## A table of density, mean nearest-neighbour distance and formation energy for crystals of four elements

The table below collects the density, mean nearest-neighbour distance and formation energy for 8 crystals of four elements, computed with SevenNet-l3i5 in SevenNet. Mean atomic mass is different: there is no calculation behind it, just the chemical formula.

| crystal | structure | density (g/cm³) | mean nearest-neighbour distance (Å) | mean atomic mass (u) | formation energy (eV/atom) |
|---|---|---|---|---|---|
| Hf5SN5O | Cm | 10.63 | 2.200 | 84 | -1.848 |
| La4FeRu3Si4 | I-42m | 6.70 | 2.589 | 86 | -0.754 |
| GaInCdO4 | R3m | 6.43 | 2.067 | 52 | -1.495 |
| Al8NiCuW2 | P4/mmm | 5.52 | 2.564 | 59 | -0.162 |
| CsLaP2O7 | P4/mmm | 5.37 | 1.912 | 41 | -2.073 |
| NaLiNb4O10 | C2/m | 4.59 | 2.080 | 35 | -2.367 |
| Li2NbAsO6 | R3 | 4.27 | 1.925 | 28 | -1.964 |
| Na5SrCaP3 | I-4m2 | 2.12 | 3.040 | 34 | -0.536 |

On the whole, formation energy and mean nearest-neighbour distance go up together, in the sense that crystals whose formation energy is higher mostly have a larger mean nearest-neighbour distance. One exception is Li2NbAsO6 against NaLiNb4O10: Li2NbAsO6 has the higher formation energy (-1.964 eV/atom against -2.367 eV/atom), yet its mean nearest-neighbour distance is smaller, 1.925 Å against 2.080 Å.